Calculated minimum direct gaps of crystals that contain tin

We calculated the minimum direct gaps of 10 crystals that contain tin with SCAN, using GPAW, and the results are given below. Before these calculations, the crystal structures were relaxed with r2SCAN. The mean atomic mass was derived from the formula rather than computed.

| crystal | structure | minimum direct gap (eV) | mean atomic mass (u) |
|---|---|---|---|
| SnC | zinc blende | 0.886 | 65 |
| Si3SnO8 | Fmm2 | 4.221 | 28 |
| SnC | wurtzite | 1.072 | 65 |
| Ge3SnO8 | P2/m | 1.846 | 39 |
| Ge2SnO6 | C222 | 3.157 | 40 |
| KScSn2O6 | Amm2 | 2.854 | 42 |
| ZnSnS2 | P-4m2 | 1.336 | 62 |
| SnO2 | rutile | 1.679 | 50 |
| SiSn | P3m1 | 0.336 | 73 |
| SiGe2SnO8 | Imm2 | 2.470 | 35 |

As a tendency, crystals with a larger minimum direct gap showed a lower mean atomic mass. This did not hold for Ge2SnO6 and SiGe2SnO8. Ge2SnO6 had a larger minimum direct gap (3.157 eV, against 2.470 eV for SiGe2SnO8), and yet its mean atomic mass was higher: 40 u against 35 u. Taken as a group, the 6 crystals that contain oxygen averaged 2.704 eV in minimum direct gap, the remaining ones 0.908 eV. Of all entries, the minimum direct gap was largest for Si3SnO8 (4.221 eV) and smallest for SiSn (0.336 eV).